The following table gives calculated values for 16 point defects in crystals that contain nitrogen. The distance to the site's neighbours and substitution energy were computed with MACE-MPA-0, and all runs were performed with MACE 0.3.16.

```
crystal    crystal structure                      defect  mean distance to neighbours (Å)  substitution energy (eV)
Si9Ge3N16                 P1   C-doped, cell of 28 atoms                            1.795                     2.696
Ti2N                I4_1/amd   P-doped, cell of 30 atoms                            2.285                     3.208
GaAlN2                    Pm   C-doped, cell of 24 atoms                            2.080                     2.564
Si3N4                 P6_3/m  Sb-doped, cell of 28 atoms                            1.960                     5.695
Zr2NbN3                P-3m1   C-doped, cell of 24 atoms                            2.287                     1.282
Ga2InN3                 P3m1  Mg-doped, cell of 36 atoms                            2.123                    -0.302
Al2PN                   P3m1  Zn-doped, cell of 36 atoms                            2.227                     1.243
BN               zinc blende  Sn-doped, cell of 54 atoms                            1.878                    10.579
ZnSiN2                Pna2_1  In-doped, cell of 32 atoms                            2.100                     4.554
InBSbN                   R3m   O-doped, cell of 28 atoms                            1.469                    -2.493
MoN                 P6_3/mmc  Ge-doped, cell of 32 atoms                            2.312                     3.363
Al3P2N                  C222  Si-doped, cell of 24 atoms                            2.403                     3.594
HfTi2CN2              I4/mmm  Sn-doped, cell of 30 atoms                            2.253                     5.525
GaN                 wurtzite  Fe-doped, cell of 48 atoms                            2.012                     2.448
YAl3In2N6               P3m1   C-doped, cell of 48 atoms                            2.239                     3.117
GaInN2                   R3m   C-doped, cell of 28 atoms                            2.080                     2.131
```

The largest distance to the site's neighbours in the table belongs to Si-doped Al3P2N (2.403 Å), the smallest to O-doped InBSbN (1.469 Å). No clear relation between substitution energy and distance to the site's neighbours is apparent in this table. The defects are neutral, and their energies refer to atoms exchanged with the pure elements.